The table below lists the density of states near the Fermi level and surface energy of 10 films with (001) faces that contain silicon, all calculated with PBEsol in SIESTA.

```
crystal        crystal structure    film  DOS within 0.2 eV of the Fermi level (states/eV per atom)  surface energy (J/m²)
PtSi(001)                   Pnma  11.8 Å                                                       0.29                  1.880
TiNiSi(001)                 Pnma  13.9 Å                                                       0.69                  3.089
PdSi(001)                  P2_13   9.7 Å                                                       0.35                  0.929
CoNiSi2(001)                P2_1  13.3 Å                                                       0.47                  1.672
TiSi2(001)                  Cmcm   5.3 Å                                                       0.50                  2.022
HfMoSi(001)                 Pnma   8.1 Å                                                       0.61                  2.779
Ni2RuSi6(001)               Immm  17.4 Å                                                       0.34                  1.940
Ni2SiGe(001)              P2_1/m   5.7 Å                                                       0.56                  1.764
Ti2MoSi6(001)               C222   6.5 Å                                                       0.84                  2.272
Ti2WSi6(001)                C222   6.5 Å                                                       0.85                  2.296
```

Of all the crystals in the table, Ti2WSi6(001) shows the highest density of states near the Fermi level (0.85 states/eV per atom) and PtSi(001) the lowest (0.29 states/eV per atom). There is a general tendency for the density of states near the Fermi level to be higher in crystals whose surface energy is higher. This is not without exceptions. PtSi(001), whose surface energy of 1.880 J/m² is higher than that of PdSi(001) (0.929 J/m²), has a density of states near the Fermi level of 0.29 states/eV per atom, which is lower than the 0.35 states/eV per atom of PdSi(001). Another case of this kind is found in TiNiSi(001) and Ti2WSi6(001). At 3.089 J/m², the surface energy of TiNiSi(001) is higher than the 2.296 J/m² of Ti2WSi6(001), but the density of states near the Fermi level of TiNiSi(001), 0.69 states/eV per atom, is lower than the 0.85 states/eV per atom of Ti2WSi6(001). Taken separately, the 4 crystals that contain titanium average 0.72 states/eV per atom in density of states near the Fermi level, and the rest average 0.44 states/eV per atom.